Using VASP 6.6.1 at the rMS-RPBEl level, we obtain the density of states near the Fermi level and mean nearest-neighbour distance for 9 crystals that contain germanium. The table below summarizes them. We derive the mean atomic mass from the formula alone, not from the calculations.

| crystal | mean atomic mass (u) | DOS within 0.2 eV of the Fermi level (states/eV per atom) | mean nearest-neighbour distance (Å) |
|---|---|---|---|
| ZnGeH6 (R-3) | 18 | 0.117 | 1.697 |
| Si4GeC3 (P-43m) | 28 | 0.139 | 2.004 |
| Be2Ge (antifluorite) | 30 | 0.090 | 2.334 |
| HgGeH6 (Fm-3m) | 35 | 0.130 | 1.736 |
| Cu2Ge (antifluorite) | 67 | 0.374 | 2.435 |
| SrCuAgGe2 (I-4m2) | 81 | 0.313 | 2.729 |
| SrCuAuGe2 (I-4m2) | 99 | 0.314 | 2.723 |
| GeSn2 (fluorite) | 103 | 0.404 | 2.991 |
| GeSn3 (I-42d) | 107 | 0.505 | 2.894 |

For the density of states near the Fermi level, GeSn3 marks the upper end of the table at 0.505 states/eV per atom, and Be2Ge marks the lower end at 0.090 states/eV per atom. A higher density of states near the Fermi level tends to go with a higher mean atomic mass in this table. Compare ZnGeH6 with Be2Ge. The density of states near the Fermi level of ZnGeH6 is higher (0.117 states/eV per atom against 0.090 states/eV per atom), while its mean atomic mass is lower (18 u against 30 u).